## A table of crystals that contain phosphorus with their Young's modulus and maximum zone-centre phonon frequency without LO shift

In this exercise we look at 14 crystals that contain phosphorus. For each one, the Young's modulus and maximum zone-centre phonon frequency without LO shift were calculated with MACE-MPA-0, using MACE 0.3.16.

```
crystal            Young's modulus (GPa)  max. phonon at Γ, no LO shift (cm⁻¹)
Ga5AsP4 (Imm2)                     107.6                                   359
AlGa6As3P4 (R3m)                   103.7                                   420
Al2Ga3AsP4 (Cm)                    109.5                                   419
In3As2P (P3m1)                      60.6                                   300
KTi2PC (P4mm)                       48.6                                   411
In3BiAsP (Imm2)                     43.1                                   272
In3As2P (Imm2)                      62.7                                   299
TaP4 (C2/c)                        136.1                                   381
Al2In3As2P3 (R3m)                   74.8                                   409
AsPO5 (Cc)                          42.8                                  1243
Al5P3N2 (Imm2)                     126.8                                   616
TaBiP4O10 (Pc)                      49.6                                   919
NaSrIn3P4 (P-43m)                   29.1                                   351
VCoP2 (P6_3/mmc)                   244.5                                   365
```

The highest Young's modulus in the table belongs to VCoP2 (244.5 GPa). The lowest belongs to NaSrIn3P4 (29.1 GPa). There is no obvious tendency linking Young's modulus and maximum zone-centre phonon frequency without LO shift among these crystals. The Young's modulus alone does not settle the maximum zone-centre phonon frequency without LO shift. For In3BiAsP and AsPO5, the Young's modulus is 43.1 GPa and 42.8 GPa, nearly equal, but the maximum zone-centre phonon frequency without LO shift is 272 cm⁻¹ and 1243 cm⁻¹. The mean Young's modulus is 54.1 GPa for the 5 crystals that contain indium and 107.7 GPa for those that do not. Whether every crystal here can actually be made is not something these calculations show. Some of them are known only on paper.